Computed density, volume per atom and density of states near the Fermi level across crystals that contain aluminium

The density, volume per atom and density of states near the Fermi level of 7 crystals that contain aluminium follow, all computed in SIESTA with PBE.

```
crystal    structure  density (g/cm³)  volume per atom (Å³)  DOS within 0.2 eV of the Fermi level (states/eV per atom)
AlW6Si          Pm-3             15.6                15.454                                                       0.46
Al2CoIr       I4/mmm              9.9                12.818                                                       0.41
AlNiAgRu       F-43m              8.6                14.235                                                       1.11
Zn6AlSb         R-3m              6.5                17.201                                                       0.32
AlSnAsSe      P4/mmm              5.3                23.520                                                       0.25
ZrAlC2          R-3m              5.1                11.634                                                       0.58
AlSb2AsP2       P3m1              3.7                30.220                                                       0.11
```

At the top in volume per atom stands AlSb2AsP2 with 30.220 Å³, at the bottom ZrAlC2 with 11.634 Å³. A higher density of states near the Fermi level mostly comes with a smaller volume per atom. Exceptions exist, among them AlW6Si and Al2CoIr. The density of states near the Fermi level of AlW6Si is higher (0.46 states/eV per atom versus 0.41 states/eV per atom), while its volume per atom is larger (15.454 Å³ versus 12.818 Å³).